Here are 11 crystals of space group P4/mmm with their volume per atom and density. The values come from PBE calculations run in VASP 6.6.1. The mean atomic mass is taken from the formula, not from any of the calculations.

| crystal | volume per atom (Å³) | density (g/cm³) | mean atomic mass (u) |
|---|---|---|---|
| Al6Co5Ni | 11.73 | 6.1 | 42.94 |
| RbNa2 | 56.14 | 1.3 | 43.82 |
| Co2Si | 11.66 | 6.9 | 48.65 |
| Rb2Si2S | 43.50 | 2.0 | 51.83 |
| NaErBr4 | 29.65 | 4.8 | 84.98 |
| Hf2NO | 11.70 | 13.7 | 96.75 |
| Zr3Cd2 | 32.76 | 5.1 | 99.70 |
| MgRe | 18.43 | 9.5 | 105.26 |
| In4PtSe | 26.60 | 7.6 | 122.22 |
| Hg2O | 26.79 | 8.6 | 139.06 |
| KRe3 | 21.09 | 11.8 | 149.43 |

Broadly, the crystals with a larger volume per atom are the ones with a lower density, though there are exceptions. One exception is KRe3 compared with Co2Si: the volume per atom of KRe3 is larger (21.09 Å³ against 11.66 Å³), but its density is higher, at 11.8 g/cm³ against 6.9 g/cm³. For KRe3 the volume per atom is larger than for Co2Si, but the mean atomic mass is higher as well (149.43 u against 48.65 u). Density is the ratio of the two, and here the mass wins, so KRe3 ends up denser. A similar volume per atom doesn't mean a similar density here. Co2Si and Hf2NO have 11.66 Å³ and 11.70 Å³, but 6.9 g/cm³ and 13.7 g/cm³. At the top end for volume per atom is RbNa2 with 56.14 Å³. At the bottom is Co2Si with 11.66 Å³.